## Sheets that contain tin: ionisation energy and minimum direct gap

Each row is one of 8 sheets that contain tin. The columns hold ionisation energy and minimum direct gap. The values come from LDA calculations run in GPAW. The crystal structures were relaxed with PBE+D3(BJ) before these calculations.

```
crystal                           form  ionisation energy (eV)  minimum direct gap (eV)
GeSn2Se6                  single layer                    5.81                      0.3
TiPtSnSe6                     2 layers                    5.56                      0.5
Hf2TiSnS8                 single layer                    6.45                      0.5
HfSn2Se6                      2 layers                    6.01                      0.6
SnSe2                         2 layers                    6.14                      0.8
SnP2S6                    single layer                    6.37                      1.2
SnS2       parallel, S over a deeper S                    6.77                      1.6
TiSnF8                    single layer                   10.98                      3.9
```

The minimum direct gap ranges from 0.3 eV for GeSn2Se6 to 3.9 eV for TiSnF8. The minimum direct gaps mostly follow the ionisation energies. A crystal with a higher ionisation energy usually has a larger minimum direct gap. Compare Hf2TiSnS8 with SnSe2. The ionisation energy of Hf2TiSnS8, 6.45 eV, is higher than the 6.14 eV of SnSe2. The minimum direct gap of Hf2TiSnS8, 0.5 eV, is smaller than the 0.8 eV of SnSe2. This goes against the tendency. The mean minimum direct gap is 0.6 eV for the 4 crystals that contain selenium. For the remaining crystals it is 1.8 eV.